Worked example: mean nearest-neighbour distance and band gap of crystals of space group P4_2/mnm

The values in the table are not measured but calculated: mean nearest-neighbour distance and band gap for 8 crystals of space group P4_2/mnm, obtained with PBEsol in VASP 6.6.1.

```
crystal   mean nearest-neighbour distance (Å)  band gap (eV)
ZrNi4As2                                 2.40          0.000
HfNb2O6                                  2.01          0.000
HfNi4As2                                 2.39          0.000
MgBi2O6                                  2.09          0.000
In3Ru                                    2.66          0.179
MgAs2O6                                  1.87          0.675
MgSb2O6                                  2.00          1.217
MgP2O6                                   1.74          2.590
```

If we order the crystals by mean nearest-neighbour distance, the band gap mostly falls along the list. A case that runs against it is In3Ru, whose mean nearest-neighbour distance of 2.66 Å exceeds the 2.01 Å of HfNb2O6, while its band gap of 0.179 eV is larger than the value for HfNb2O6, 0.000 eV. With mean nearest-neighbour distances of 2.01 Å and 2.00 Å, HfNb2O6 and MgSb2O6 are close in mean nearest-neighbour distance, but their band gaps (0.000 eV and 1.217 eV) are not.